**Computed band gap and effective hole mass: crystals that contain nitrogen**

This page collects calculated band gap and effective hole mass for 12 crystals that contain nitrogen. The calculations were carried out in SIESTA at the PW91 level. The crystal structures had been relaxed with PBEsol before these calculations. The mean atomic mass column is obtained from the formula alone, not from the calculations.

| crystal | band gap (eV) | mean atomic mass (u) | hole mass (mₑ) |
|---|---|---|---|
| Al5GaN6 (P3m1) | 3.62 | 24 | 0.8 |
| SiGe4SnN8 (R3m) | 1.54 | 39 | 0.7 |
| Sc2AlGaN4 (R3m) | 0.72 | 30 | 0.7 |
| ScGaN2 (R-3m) | 1.44 | 36 | 0.6 |
| Sc2AlInN4 (R3m) | 0.96 | 36 | 0.6 |
| Lu3InN4 (C2/m) | 0.77 | 87 | 0.5 |
| Sc4AlInN6 (C2/m) | 0.94 | 34 | 0.5 |
| Y2Sc2Al3N7 (Cm) | 0.94 | 32 | 0.5 |
| Sr3AsN (Pnma) | 0.74 | 70 | 0.4 |
| YScAlN3 (C2/m) | 0.44 | 34 | 0.4 |
| YScAlN3 (I4mm) | 0.34 | 34 | 0.4 |
| Ca3AsN (Pnma) | 0.91 | 42 | 0.3 |

The largest band gap in the table is found for Al5GaN6 (3.62 eV), the smallest for YScAlN3 (I4mm) (0.34 eV). In general, the band gap is larger where the effective hole mass is larger. This does not hold for every pair. Sc2AlGaN4 has a larger effective hole mass than Sc4AlInN6 (0.7 mₑ against 0.5 mₑ), but a smaller band gap (0.72 eV against 0.94 eV). Averaged over the 3 crystals that contain gallium, the band gap is 1.93 eV. For the remaining crystals, the average is 0.84 eV.